Below are formation energy and band gap for 12 crystals of space group I4/mcm. These are calculated values, obtained with HSE06 in VASP. Mean atomic masses are given from the formula and are not calculation results.

| crystal | formation energy (eV/atom) | mean atomic mass (u) | band gap (eV) |
|---|---|---|---|
| SrTiO3 | -3.3215 | 37 | 3.36 |
| CaTiS3 | -1.6202 | 37 | 0.61 |
| Al2Cu | -0.1498 | 39 | 0.00 |
| ZrZnO3 | -2.3545 | 41 | 2.09 |
| CaSnO3 | -2.2776 | 41 | 4.06 |
| SrZrO3 | -3.4599 | 45 | 5.24 |
| ZnSnO3 | -1.2741 | 46 | 2.17 |
| SrHfO3 | -3.5489 | 63 | 5.65 |
| SnPbO3 | -1.4014 | 75 | 3.01 |
| AlTlSe2 | -0.8589 | 97 | 1.10 |
| GaInTe2 | -0.3721 | 110 | 0.20 |
| TlPbBr3 | -1.0049 | 130 | 2.68 |

Crystals with a higher formation energy mostly have a smaller band gap. The tendency does not hold for SnPbO3 and ZrZnO3. Here SnPbO3 has the higher formation energy, -1.4014 eV/atom against -2.3545 eV/atom, but a larger band gap, 3.01 eV against 2.09 eV. Averaged over the 3 crystals that contain strontium, the formation energy is -3.4434 eV/atom. Over the remaining crystals it is -1.2571 eV/atom.